# Density, mean nearest-neighbour distance and formation energy calculated for crystals that contain sulfur

The following table reports calculated density, mean nearest-neighbour distance and formation energy for 13 crystals that contain sulfur, obtained with PET-OMat-S in UPET 0.3.1. Unlike the other columns, the mean atomic mass does not result from the calculations and is obtained from the formula alone. Calculations of this kind do not show whether all of these crystals can be made, and some of them exist only on paper.

```
crystal,structure,density (g/cm³),mean atomic mass (u),mean nearest-neighbour distance (Å),formation energy (eV/atom)
Sr4Te3S,Pm-3m,4.4,96,3.29,-1.785
Pb4Te2SeS,C2,7.6,149,3.03,-0.459
InS,NiAs type,5.2,73,2.87,-0.348
NaYbS2,R-3m,4.9,65,2.76,-1.872
Sc2SeS,R-3m,4.3,50,2.63,-1.752
CdHgSeS,I-4m2,6.2,106,2.62,-0.389
Li2GePbS4,C2/m,4.2,53,2.49,-0.645
Li2In2SeS3,C2,3.6,52,2.48,-0.937
MgZnSeS,Pmm2,3.6,50,2.44,-1.030
TiS2,Fd-3m,3.1,37,2.43,-1.271
CaZnCr4S8,F-43m,3.5,41,2.42,-0.878
GaCuS2,P3m1,4.2,49,2.26,-0.490
Pd4SeS7,R3,5.6,61,2.23,-0.226
```

Of all entries, the density is highest for Pb4Te2SeS, at 7.6 g/cm³, and lowest for TiS2, at 3.1 g/cm³. In general, the density increases with the mean atomic mass, so that a higher mean atomic mass mostly goes along with a higher density.

Comparing Sr4Te3S and Pd4SeS7 shows a deviation from this behaviour, since Sr4Te3S combines a higher mean atomic mass (96 u against 61 u) with a density that is lower (4.4 g/cm³ against 5.6 g/cm³). Because density is the ratio of mean atomic mass to volume per atom, Sr4Te3S can be less dense than Pd4SeS7 while having the heavier atoms. Its atoms take up more room (35.717 Å³ compared with 17.960 Å³), and this fully explains the difference. A further exception concerns Li2In2SeS3 and GaCuS2: Li2In2SeS3 has the higher mean atomic mass (52 u against 49 u), yet its density of 3.6 g/cm³ is lower than the 4.2 g/cm³ found for GaCuS2. The lower density of Li2In2SeS3 despite its heavier atoms follows from the room they occupy: the volume per atom is 24.203 Å³, against 19.374 Å³ for GaCuS2. As density equals the mean atomic mass divided by the volume per atom, the larger volume outweighs the larger mass.